For 13 crystals that contain oxygen, the density, band gap and mean nearest-neighbour distance come from calculations with PBE in SIESTA. The table collects them.

| crystal | structure | density (g/cm³) | band gap (eV) | mean nearest-neighbour distance (Å) |
|---|---|---|---|---|
| Ba2CaMoO6 | Fm-3m | 5.6 | 2.00 | 2.19 |
| Ga2Ge2O7 | Fd-3m | 5.9 | 0.58 | 1.95 |
| WMoO6 | P4cc | 5.6 | 0.76 | 1.83 |
| NbAlO4 | I4_1/a | 5.1 | 2.82 | 1.84 |
| Sc2SnPbO6 | R-3 | 5.7 | 2.75 | 2.11 |
| HfSi2O6 | C222 | 3.5 | 4.99 | 1.67 |
| Li3Ni3CuO8 | R-3m | 4.6 | 0.00 | 1.97 |
| SrMg3O4 | Pm-3m | 3.7 | 1.87 | 2.32 |
| Ba3MgP2O | P4/mmm | 3.8 | 0.55 | 2.59 |
| Ba2LaInCu2O7 | Pmm2 | 6.4 | 0.00 | 2.18 |
| WMoO4 | Cmmm | 8.5 | 0.00 | 1.98 |
| MgCd2SnO4 | Pmm2 | 5.4 | 1.00 | 2.11 |
| Mg3CdO4 | Pm | 3.8 | 1.68 | 2.02 |

In this table, the band gap and the mean nearest-neighbour distance show no clear relation. PBE usually gives band gaps that are smaller than measured values.